## Point defects in crystals that contain sulfur: maximum shift of a host atom and defect formation energy

The table lists the maximum shift of a host atom and defect formation energy of 12 point defects in crystals that contain sulfur, calculated with r2SCAN in GPAW.

```
crystal,crystal structure,defect,max. shift of a host atom (Å),defect formation energy (eV)
Zn2TeS,R3m,"S-on-Te antisite, cell of 28 atoms",0.22,-1.03
ZrSO,P4/nmm,"O interstitial, cell of 25 atoms",0.49,-0.10
Mg2BeSeS2,P3m1,"Se-on-S antisite (next to 3 Be and 1 Mg), cell of 24 atoms",0.11,0.16
Sn3TeSeS,P3m1,"Sn vacancy (next to 3 S and 3 Se), cell of 23 atoms",0.38,0.40
PbS,rock salt,"Cu interstitial, cell of 33 atoms",0.30,1.48
Na3AgS2,Ibam,"Ag-on-Na antisite (site 1 of 2), cell of 24 atoms",0.12,1.97
Li2S,antifluorite,"H interstitial, cell of 49 atoms",0.03,2.11
Cd3Se2S,I-4m2,"Cd interstitial, cell of 31 atoms",0.26,2.45
V3S4,P6_3/m,"S vacancy (6-fold site), cell of 27 atoms",0.09,2.77
HfSiS,P4/nmm,"S vacancy, cell of 23 atoms",0.06,3.89
Zn3BeS4,R3m,"Zn vacancy (site 2 of 3), cell of 31 atoms",0.08,4.41
W2MoS6,–,"Mo vacancy, sheet, cell of 35 atoms",0.09,7.00
```

Crystals with a higher defect formation energy mostly had a smaller maximum shift of a host atom. The Mo vacancy in W2MoS6 was an exception when compared with the H interstitial in Li2S. Its defect formation energy was higher, 7.00 eV against 2.11 eV, and yet its maximum shift of a host atom was larger, 0.09 Å against 0.03 Å. The Sn vacancy in Sn3TeSeS also departed from the tendency when compared with the S-on-Te antisite in Zn2TeS. Its defect formation energy was higher (0.40 eV against −1.03 eV), but its maximum shift of a host atom was larger (0.38 Å against 0.22 Å). At 0.49 Å, the O interstitial in ZrSO showed the largest maximum shift of a host atom of the table. The H interstitial in Li2S showed the smallest maximum shift of a host atom, at 0.03 Å.

The pure elements served as the reservoir for exchanged atoms, and the defects were neutral.